Table: formation energy and mean nearest-neighbour distance of crystals of space group Amm2

This table covers 10 crystals of space group Amm2. It shows formation energy and mean nearest-neighbour distance. These were computed with PBEsol, using VASP.

\begin{tabular}{lrr}
\hline
crystal & formation energy (eV/atom) & mean nearest-neighbour distance (Å) \\
\hline
LiCuO4 & -0.243 & 1.846 \\
MoPbO5 & -1.406 & 1.927 \\
Hf2TlSbO6 & -2.575 & 2.093 \\
TiTaSi4 & -0.519 & 2.503 \\
FeNiCu5Pt & 0.013 & 2.510 \\
TaNbSi4 & -0.427 & 2.512 \\
Li4SiSnAs4 & -0.111 & 2.537 \\
HfTaSi4 & -0.501 & 2.538 \\
ZrTaSi4 & -0.551 & 2.542 \\
Hf2In3Au3 & -0.267 & 2.893 \\
\hline
\end{tabular}

Knowing the mean nearest-neighbour distance of a crystal here does not help to guess its formation energy. Now a series with one element going down a group: TiTaSi4 -0.519 eV/atom, ZrTaSi4 -0.551 eV/atom, HfTaSi4 -0.501 eV/atom. The formation energy does not change in one direction. Not all of these crystals need to exist in practice. Calculations like these do not settle that, and some are only on paper.